For 13 crystals that contain selenium, the minimum direct gaps given here were calculated with HSE06, using VASP. The calculations start from structures that had been relaxed beforehand with r2SCAN+rVV10. Unlike the other columns, the mean atomic mass comes from the formula alone and not from the calculations.

| crystal | structure | mean atomic mass (u) | minimum direct gap (eV) |
|---|---|---|---|
| PbSe | P6_3mc | 143.1 | 0.38 |
| Ge3Te2Se | P3m1 | 92.0 | 0.94 |
| Se2C | Cmce | 56.7 | 2.80 |
| Sn3Sb6Te11Se | Cm | 122.3 | 0.52 |
| Sc2Ge2Se5 | P-3m1 | 70.0 | 1.17 |
| Pb3Te2Se | P-3m1 | 159.3 | 1.04 |
| GeBi2Se4 | R3m | 115.2 | 0.49 |
| Sc2Te2Se | R-3m | 84.8 | 1.79 |
| Ge2Bi2Se5 | P-3m1 | 106.5 | 0.80 |
| Mn2P2Se3S3 | R3 | 50.5 | 2.60 |
| NiPSe3 | R-3 | 65.3 | 2.49 |
| Ge4Te3Se | Pmc2_1 | 94.0 | 0.80 |
| HfPt2SnSe8 | P2/m | 109.9 | 1.39 |

Se2C shows the largest minimum direct gap in the table (2.80 eV), while the smallest belongs to PbSe (0.38 eV). Crystals with a larger minimum direct gap mostly have a lower mean atomic mass. For Pb3Te2Se (minimum direct gap 1.04 eV, mean atomic mass 159.3 u) and GeBi2Se4 (minimum direct gap 0.49 eV, mean atomic mass 115.2 u), the tendency fails: the larger minimum direct gap belongs to Pb3Te2Se, yet its mean atomic mass is higher. HfPt2SnSe8 and Ge3Te2Se form a further exception. The minimum direct gap of HfPt2SnSe8 is larger (1.39 eV versus 0.94 eV), while its mean atomic mass (109.9 u) is higher than that of Ge3Te2Se (92.0 u). Averaged over the 5 crystals that contain germanium, the minimum direct gap is 0.84 eV, compared with 1.63 eV for the rest.